## Calculated minimum direct gaps for crystals that contain bismuth

We ran HSE06@PBE calculations in GPAW 26.7.0 on 14 crystals that contain bismuth, and what you see in the table are the resulting minimum direct gaps. Before these calculations, the crystal structures had already been relaxed with r2SCAN. Keep in mind that the mean atomic mass comes from the formula, not from the calculations.

```
crystal               mean atomic mass (u)  minimum direct gap (eV)
LuAl2BiO6 (P4/mmm)                    53.4                      4.7
BiOF (P4/nmm)                         81.3                      4.6
LaAl2BiO6 (P4_2/mcm)                  49.8                      4.4
KMgBiH6 (P3m1)                        30.9                      3.9
BiBr3 (P6_3/m)                       112.2                      3.9
La2AlBiO6 (P-6m2)                     61.0                      3.7
Ba2NbBiO6 (I4/m)                      67.3                      3.6
Ca2NbBiO6 (I4/m)                      47.8                      3.4
Cd2Bi2S4IBr (Cm)                      97.8                      2.5
WBi2O6 (Cmce)                         77.5                      2.2
CaBiO3 (P2_1/c)                       59.4                      2.2
Li6BiSb (R-3m)                        46.5                      1.7
KMgBi (P4/nmm)                        90.8                      1.0
K3Bi (Fm-3m)                          81.6                      0.7
```

Among these crystals, LuAl2BiO6 has the largest minimum direct gap, 4.7 eV, while K3Bi has the smallest, 0.7 eV. For mean atomic mass and minimum direct gap, there's no clear pattern across the table. The 3 crystals that contain aluminium have a mean minimum direct gap of 4.3 eV, and the rest have one of 2.7 eV.